**Point defects in crystals that contain lead: substitution energy and maximum gap near the Fermi level**

Below are substitution energy and maximum gap near the Fermi level for 12 point defects in crystals that contain lead, as obtained from calculations with PBE in VASP.

```
crystal    crystal structure                      defect  substitution energy (eV)  max. gap near the Fermi level (eV)
MgSn2PbO6                 R3   N-doped, cell of 30 atoms                      4.29                                 1.1
SrTi2PbO6               I4mm  Ag-doped, cell of 40 atoms                      3.30                                 2.0
BaPbSeS                  R3m   K-doped, cell of 28 atoms                      2.76                                 1.8
PbSe               rock salt  Sb-doped, cell of 32 atoms                      1.85                                 0.3
BaZr2PbO6               Pmm2  Lu-doped, cell of 40 atoms                      1.36                                 2.8
Pb6Te5Se                C2/m  Sb-doped, cell of 24 atoms                      1.34                                 0.6
Pb2SeS                  R-3m  Te-doped, cell of 28 atoms                      0.48                                 0.5
MgPbSeS                  R3m  Cl-doped, cell of 28 atoms                      0.28                                 0.8
Pb4TeSeS2                R3m  Br-doped, cell of 32 atoms                      0.07                                 0.4
ZrTiPb2O6               Pmm2   F-doped, cell of 30 atoms                     −0.17                                 2.6
PbTiO3                  P4mm  Zr-doped, cell of 30 atoms                     −0.65                                 2.1
Si3PbC4                 P3m1  Ta-doped, cell of 32 atoms                     −3.75                                 0.8
```

The largest maximum gap near the Fermi level in the table belongs to Lu-doped BaZr2PbO6 (2.8 eV), the smallest to Sb-doped PbSe (0.3 eV). Maximum gap near the Fermi level and substitution energy show no consistent connection in these data. The mean maximum gap near the Fermi level is 2.1 eV among the 5 crystals that contain oxygen and 0.7 eV among the rest. The defects are neutral, and their energies refer to atoms exchanged with the pure elements.